Calculated substitution energy, distance to the site's neighbours and change in volume per atom for mercury-doped crystals

Here are 14 mercury-doped crystals, each with its substitution energy, distance to the site's neighbours and change in volume per atom as calculated by PET-OMAD-S. The calculations were run in UPET 0.3.1.

```
crystal,crystal structure,defect,substitution energy (eV),mean distance to neighbours (Å),change in volume (%)
In,fcc,"Hg-doped, cell of 27 atoms",0.0,3.2878,-0.36
KGa3,F222,"Hg-doped, cell of 24 atoms",0.0,2.7868,1.32
Ag2SiTe3,Cmc2_1,"Hg-doped, cell of 36 atoms",0.1,2.8490,0.89
In2CuAu3,P4mm,"Hg-doped, cell of 24 atoms",0.4,2.9034,1.37
InCuSe2,I-42d,"Hg-doped, cell of 32 atoms",0.5,2.6552,2.66
ZnTe,wurtzite,"Hg-doped, cell of 36 atoms",0.6,2.7826,1.20
GaIn2SbAs2,P3m1,"Hg-doped, cell of 24 atoms",0.7,2.6503,0.86
AlGa2Sb3,P3m1,"Hg-doped, cell of 36 atoms",0.8,2.7565,0.70
V2AlC,P6_3/mmc,"Hg-doped, cell of 32 atoms",0.9,2.8340,1.32
GaIn4As5,R3m,"Hg-doped, cell of 30 atoms",1.0,2.6076,-0.26
AlAs,rock salt,"Hg-doped, cell of 32 atoms",1.2,2.7396,1.58
AlIn2As3,Imm2,"Hg-doped, cell of 30 atoms",1.4,2.6119,1.31
AlP,zinc blende,"Hg-doped, cell of 32 atoms",2.0,2.5012,1.08
LiZnN,half-Heusler,"Hg-doped, cell of 48 atoms",4.8,2.3326,4.15
```

The distance to the site's neighbours and the substitution energy are broadly linked in an inverse way, in that crystals with a larger distance to the site's neighbours mostly show a lower substitution energy. Compare Hg-doped V2AlC and Hg-doped InCuSe2: the distance to the site's neighbours is larger for Hg-doped V2AlC (2.8340 Å, against 2.6552 Å), while the substitution energy is higher (0.9 eV, against 0.5 eV). All defects are treated as neutral, with energies given for atoms exchanged with the pure elements.